# Results for films that contain arsenic: ionisation energy, mean nearest-neighbour distance and band gap

The table below lists ionisation energy, mean nearest-neighbour distance and band gap for 11 films that contain arsenic, all calculated with PBEsol in VASP.

\begin{tabular}{lrrrrr}
\hline
crystal & crystal structure & film & ionisation energy (eV) & mean nearest-neighbour distance (Å) & band gap (eV) \\
\hline
RbAsF6(11-20) & R-3 & 11.4 Å & 9.4 & 1.91 & 5.2 \\
Al2GaIn2As5(11-20) & R3m & 4.1 Å & 5.4 & 2.46 & 1.7 \\
Ga2In3AsP4(010) & Imm2 & 4.1 Å & 5.0 & 2.40 & 1.2 \\
KMgAs(11-20) & P6\_3mc & 4.5 Å & 3.0 & 2.70 & 1.0 \\
Al2AsP(11-20) & P3m1 & 5.9 Å & 5.6 & 2.36 & 1.0 \\
Cd2AsCl(11-20) & P3m1 & 6.6 Å & 5.3 & 2.55 & 1.0 \\
Ga3AsP2(100) & Cmc2\_1 & 5.8 Å & 5.5 & 2.34 & 0.9 \\
ScAlAsP(100) & Pmn2\_1 & 6.1 Å & 4.7 & 2.41 & 0.8 \\
In3Sb2As(100) & I-4m2 & 9.0 Å & 4.6 & 2.73 & 0.6 \\
Al2SbAs(11-20) & R3m & 10.5 Å & 5.0 & 2.50 & 0.4 \\
GaIn2As3(100) & Imm2 & 6.3 Å & 4.9 & 2.52 & 0.3 \\
\hline
\end{tabular}

For the mean nearest-neighbour distance, the extremes are In3Sb2As(100) (2.73 Å) and RbAsF6(11-20) (1.91 Å). There is a clear tendency in the table for a larger mean nearest-neighbour distance to come with a lower ionisation energy. The tendency does not hold for Cd2AsCl(11-20) and ScAlAsP(100). The mean nearest-neighbour distance is 2.55 Å for Cd2AsCl(11-20) and 2.41 Å for ScAlAsP(100), while the ionisation energy is 5.3 eV and 4.7 eV respectively, so the ionisation energy of Cd2AsCl(11-20) is higher.